Table of minimum direct gap and effective hole mass for crystals of three elements

This table gives minimum direct gap and effective hole mass for 9 crystals of three elements. Calculations done in Quantum ESPRESSO 7.5 at the LDA level. Relaxation was done separately, with PBEsol.

| crystal | minimum direct gap (eV) | hole mass (mₑ) |
|---|---|---|
| YTaO4 (P2_1) | 3.3 | 1.9 |
| ScGaN2 (R-3m) | 2.8 | 0.6 |
| La2I3Br3 (P-6) | 2.6 | 0.7 |
| AlGa2N3 (Imm2) | 2.5 | 0.5 |
| Sc5AlN6 (Cm) | 1.5 | 0.4 |
| Zn3Te2Se (I-4m2) | 0.9 | 0.2 |
| Zn4Te3Se (Pm) | 0.7 | 0.2 |
| AlIn2N3 (R3) | 0.6 | 0.3 |
| ZnCd3Se4 (P-43m) | 0.4 | 0.1 |

Trend: larger effective hole mass, larger minimum direct gap. It holds for most rows, not all. AlIn2N3 is an exception with respect to Zn3Te2Se. Its effective hole mass is larger (0.3 mₑ against 0.2 mₑ), but its minimum direct gap is smaller (0.6 eV against 0.9 eV). Largest value of minimum direct gap is for YTaO4 (3.3 eV). Smallest is for ZnCd3Se4 (0.4 eV). Of these crystals, 3 contain selenium. Their minimum direct gaps average 0.7 eV, against 2.2 eV for the others.